## Calculated maximum zone-centre phonon frequency without LO shift, band gap and bulk modulus of crystals that contain aluminium

The table lists the maximum zone-centre phonon frequency without LO shift, band gap and bulk modulus of 13 crystals that contain aluminium, calculated with LDA in CP2K. Band gaps calculated with LDA are usually smaller than measured ones.

```
crystal            max. phonon at Γ, no LO shift (cm⁻¹)  band gap (eV)  bulk modulus (GPa)
Al2BAs2P (I-4m2)                                    603           0.71                94.2
GaAlSb2 (Pmn2_1)                                    321           0.48                56.2
Al4PN3 (P-43m)                                      581           0.00               157.3
Al2Ge2S5 (P-3m1)                                    425           0.00                51.2
Al4SbAs3 (Pmm2)                                     380           0.92                68.9
AlSbPN (R3m)                                        605           0.00                86.0
Al3Sb2As (P3m1)                                     362           0.55                60.9
Al4GaP5 (Imm2)                                      456           1.45                89.0
Al2GaSbAs2 (P3m1)                                   372           0.00                65.6
AlP (wurtzite)                                      443           1.85                88.6
Al2GaBiAs2 (P3m1)                                   366           0.00                61.5
Al3AsP2 (I-4m2)                                     446           1.41                83.8
Sc2AlN3 (Immm)                                      643           0.31               233.3
```

With 233.3 GPa, Sc2AlN3 has the highest bulk modulus in the table, while Al2Ge2S5 has the lowest, 51.2 GPa. There is a tendency for the bulk modulus to be higher in crystals whose maximum zone-centre phonon frequency without LO shift is higher. The trend is broken by Al2Ge2S5 and Al2GaBiAs2. With 425 cm⁻¹, Al2Ge2S5 has a higher maximum zone-centre phonon frequency without LO shift than Al2GaBiAs2 with 366 cm⁻¹, but the bulk modulus of Al2Ge2S5 (51.2 GPa) is lower than that of Al2GaBiAs2 (61.5 GPa). Averaged over the 3 crystals that contain nitrogen, the bulk modulus is 158.9 GPa, compared with 72.0 GPa for the remaining crystals.